Calculated work function and density of states near the Fermi level for films with (110) faces

This table holds calculated work function and density of states near the Fermi level for 12 films with (110) faces. The method is WC, and the program is Quantum ESPRESSO 7.5. The geometries come from an earlier relaxation with PBE, not from the method used for the values.

| crystal | crystal structure | film | work function (eV) | DOS within 0.2 eV of the Fermi level (states/eV per atom) |
|---|---|---|---|---|
| NiPtRu2(110) | P4mm | 5.7 Å | 5.130 | 1.265 |
| Ta2V3B5(110) | – | 8 Å, Ta at the surface | 4.398 | 0.608 |
| WMo(110) | – | 9 Å, W at the surface | 4.933 | 0.748 |
| MnFeNi2(110) | Pmmm | 8.3 Å | 4.689 | 0.722 |
| AlRu(110) | – | 11 Å, Al at the surface | 4.809 | 0.995 |
| LaPtGe(110) | I4_1md | 7.6 Å | 3.594 | 0.749 |
| MgPd(110) | CsCl type | 11.3 Å | 4.167 | 0.405 |
| Mo(110) | – | 9 Å, Mo at the surface | 4.720 | 0.969 |
| Fe2CoPd(110) | P4/mmm | 7.8 Å | 4.741 | 0.855 |
| In3Pb2Te5(110) | – | 11 Å, Pb at the surface | 4.037 | 0.371 |
| WMo6(110) | C2/m | 8.7 Å | 4.413 | 0.941 |
| LiMg2Ag(110) | Heusler | 11.8 Å | 3.897 | 0.486 |

The work function ranges from 3.594 eV for LaPtGe(110) up to 5.130 eV for NiPtRu2(110). Crystals with a higher density of states near the Fermi level mostly have a larger work function too. Ta2V3B5(110) and LaPtGe(110) are one counterexample. The density of states near the Fermi level of LaPtGe(110) (0.749 states/eV per atom) is higher than that of Ta2V3B5(110) (0.608 states/eV per atom), but the work function of LaPtGe(110) (3.594 eV) is smaller than that of Ta2V3B5(110) (4.398 eV). The density of states near the Fermi level of WMo(110) is 0.748 states/eV per atom, that of LaPtGe(110) 0.749 states/eV per atom, close to each other. Yet the work function is 4.933 eV for WMo(110) and 3.594 eV for LaPtGe(110).